# Data on crystals of space group I4/mmm: density of states near the Fermi level and mean nearest-neighbour distance

Calculations with optB88-vdW in SIESTA provided the density of states near the Fermi level and mean nearest-neighbour distance for the 18 crystals of space group I4/mmm in the following table. The mean atomic mass is not a result of the calculations but follows directly from the formula.

```
crystal    DOS within 0.2 eV of the Fermi level (states/eV per atom)  mean atomic mass (u)  mean nearest-neighbour distance (Å)
ZrH2                                                            0.22                  31.1                               2.0856
TaGa3                                                           0.23                  97.5                               2.7178
BaMo2As2                                                        0.66                  95.8                               2.7729
SrCo2Ge2                                                        0.51                  70.1                               2.5303
Cd3Se2S                                                         0.24                  87.9                               2.7728
In2Pd                                                           0.25                 112.0                               2.9282
Co2NiSi6                                                        0.27                  38.3                               2.3335
TaAl3                                                           0.15                  65.5                               2.7380
WSi2                                                            0.09                  80.0                               2.6243
SrNi2Ge2                                                        0.66                  70.1                               2.5741
TaAl2Ni                                                         0.88                  73.4                               2.7556
LuNi2P2C                                                        0.51                  61.1                               2.0475
PdBi2                                                           0.42                 174.8                               3.0208
ScAg2                                                           0.41                  86.9                               2.9137
BeAu2                                                           0.25                 134.3                               2.5236
MnAu2                                                           0.33                 149.6                               2.7734
LuGa2Ni2C                                                       0.46                  74.0                               2.2075
ZrHf2C3                                                         0.13                  80.7                               2.3251
```

The mean nearest-neighbour distance ranges from 2.0475 Å for LuNi2P2C to 3.0208 Å for PdBi2. In general, a higher mean atomic mass goes with a larger mean nearest-neighbour distance in this table, though not in every case. Compared with TaAl2Ni, BeAu2 has the higher mean atomic mass (134.3 u against 73.4 u), but its mean nearest-neighbour distance, 2.5236 Å, is smaller than the 2.7556 Å of TaAl2Ni.